Below you'll find mean nearest-neighbour distance and estimated Vickers hardness of 12 crystals that contain nitrogen, as calculated with SevenNet-l3i5 in SevenNet.

```
crystal	structure	mean nearest-neighbour distance (Å)	estimated Vickers hardness (GPa)
B4P3N	P-43m	1.766	18.9
B4P3N	P6_3mc	1.757	18.7
Si3Ge3N8	C2	1.773	18.0
Ga3AlN4	Pm	1.934	14.9
AlGa2N3	I-4m2	1.936	14.6
Al2Ga3InN6	P31m	1.948	13.5
InAlN2	P3m1	1.974	10.5
InN	zinc blende	2.191	7.0
In6AsN5	P31m	2.230	5.5
Sn3N4	P6_3/m	2.057	5.4
In4AsP2N	R3m	2.439	4.2
Ga2InAs2N	P3m1	2.259	1.8
```

By and large, the estimated Vickers hardness is lower for crystals whose mean nearest-neighbour distance is larger. Not every crystal follows the trend. For B4P3N (P-43m) the mean nearest-neighbour distance is 1.766 Å, larger than the 1.757 Å of B4P3N (P6_3mc), and still its estimated Vickers hardness (18.9 GPa) is higher than that of B4P3N (P6_3mc) (18.7 GPa). For the 3 entries that contain arsenic, the mean estimated Vickers hardness comes to 3.8 GPa. The remaining crystals average 13.5 GPa. B4P3N (P-43m) has the highest estimated Vickers hardness here (18.9 GPa), and Ga2InAs2N the lowest (1.8 GPa).